### Comparison of films with (010) faces by surface energy and mean nearest-neighbour distance

The table lists surface energy and mean nearest-neighbour distance for 9 films with (010) faces, calculated with PET-OMat-S in UPET 0.3.1.

| crystal | crystal structure | film | surface energy (J/m²) | mean nearest-neighbour distance (Å) |
|---|---|---|---|---|
| Li3Mg2(010) | C2/m | 9.6 Å | 0.55 | 2.9241 |
| CrMo(010) | Cmmm | 6.4 Å | 2.75 | 2.5336 |
| Al6CoIr5(010) | Cmmm | 12.7 Å | 1.76 | 2.5267 |
| Fe3Pd(010) | Cmmm | 8.4 Å | 1.78 | 2.5027 |
| In4As2PN(010) | Cm | 6.2 Å | 0.52 | 2.3811 |
| FeAs2(010) | Pnnm | 18.0 Å | 1.13 | 2.3537 |
| CoNiGe2(010) | Pmn2_1 | 21.3 Å | 1.89 | 2.3523 |
| Ti4CN3(010) | C2/m | 4.5 Å | 3.02 | 2.0738 |
| Mg2SnO4(010) | Pbam | 14.7 Å | 0.91 | 2.0127 |

The mean nearest-neighbour distance and the surface energy show no clear relation here. The largest mean nearest-neighbour distance belongs to Li3Mg2(010) (2.9241 Å), the smallest to Mg2SnO4(010) (2.0127 Å).